# Aluminium-doped crystals: maximum atomic spin moment, distance to the site's neighbours, density of states near the Fermi level and change in volume per atom

The table below lists the maximum atomic spin moment, distance to the site's neighbours, density of states near the Fermi level and change in volume per atom of 8 aluminium-doped crystals, which we calculate with r2SCAN+rVV10 in the unnamed code.

<table>
<tr><th>crystal</th><th>crystal structure</th><th>defect</th><th>max. spin moment of an atom (μB)</th><th>mean distance to neighbours (Å)</th><th>DOS within 0.4 eV of the Fermi level (states/eV per atom)</th><th>change in volume (%)</th></tr>
<tr><td>Fe</td><td>fcc</td><td>Al-doped, cell of 27 atoms</td><td>2.918</td><td>2.5663</td><td>0.809</td><td>0.1</td></tr>
<tr><td>Fe3Ge</td><td>Fm-3m</td><td>Al-doped, cell of 32 atoms</td><td>2.696</td><td>2.4945</td><td>0.781</td><td>0.2</td></tr>
<tr><td>Fe5SiB2</td><td>I4/mcm</td><td>Al-doped, cell of 32 atoms</td><td>2.607</td><td>2.3188</td><td>0.539</td><td>3.2</td></tr>
<tr><td>Fe2B</td><td>I4/mcm</td><td>Al-doped, cell of 24 atoms</td><td>2.590</td><td>2.3019</td><td>0.473</td><td>5.1</td></tr>
<tr><td>CoNiCu2</td><td>Cm</td><td>Al-doped, cell of 24 atoms</td><td>1.959</td><td>2.5152</td><td>0.655</td><td>0.8</td></tr>
<tr><td>Co</td><td>hcp</td><td>Al-doped, cell of 36 atoms</td><td>1.834</td><td>2.5012</td><td>0.834</td><td>1.0</td></tr>
<tr><td>Co2B</td><td>I4/mcm</td><td>Al-doped, cell of 24 atoms</td><td>1.508</td><td>2.2507</td><td>0.685</td><td>4.6</td></tr>
<tr><td>Co3Si</td><td>P6_3/mmc</td><td>Al-doped, cell of 24 atoms</td><td>1.429</td><td>2.4867</td><td>0.910</td><td>5.3</td></tr>
</table>

The change in volume per atom and the distance to the site's neighbours largely run against each other: a larger change in volume per atom usually comes with a smaller distance to the site's neighbours. The tendency does not hold for Al-doped Co3Si and Al-doped Co2B. With 5.3 % against 4.6 %, Al-doped Co3Si has the larger change in volume per atom, yet its distance to the site's neighbours is larger: 2.4867 Å against 2.2507 Å. Of the crystals in the table, 3 contain boron. Their mean change in volume per atom is 4.3 %, that of the others 1.5 %.